### Crystals that contain aluminium: band gap, volume per atom and effective electron mass

The table below gives band gap, volume per atom and effective electron mass for 7 crystals that contain aluminium, calculated with RPBE using GPAW 26.7.0.

\begin{tabular}{lrrr}
\hline
crystal & band gap (eV) & volume per atom (Å³) & electron mass (mₑ) \\
\hline
YScAl2O6 (R32) & 4.0 & 10.34 & 2.664 \\
LaScAl2O6 (Fm-3m) & 1.7 & 10.74 & 0.821 \\
Al2AsP (Ima2) & 1.4 & 22.67 & 0.315 \\
ZrAlAg2BO6 (R3m) & 1.0 & 14.27 & 0.379 \\
ScAlGaBP4 (P1) & 0.9 & 19.89 & 0.435 \\
Al4SbAs2P (Pm) & 0.9 & 24.89 & 0.195 \\
Al2InSbAs2 (I-4m2) & 0.5 & 28.26 & 0.050 \\
\hline
\end{tabular}

Across the table, a larger volume per atom tends to go with a smaller effective electron mass. ScAlGaBP4 and ZrAlAg2BO6 are an example where the tendency fails: the volume per atom of ScAlGaBP4 is larger (19.89 Å³ against 14.27 Å³), and still its effective electron mass, 0.435 mₑ, is larger than the 0.379 mₑ found for ZrAlAg2BO6. The 3 crystals that contain scandium have a mean effective electron mass of 1.307 mₑ. The others have a mean of 0.235 mₑ. The effective electron mass ranges from 0.050 mₑ for Al2InSbAs2 to 2.664 mₑ for YScAl2O6.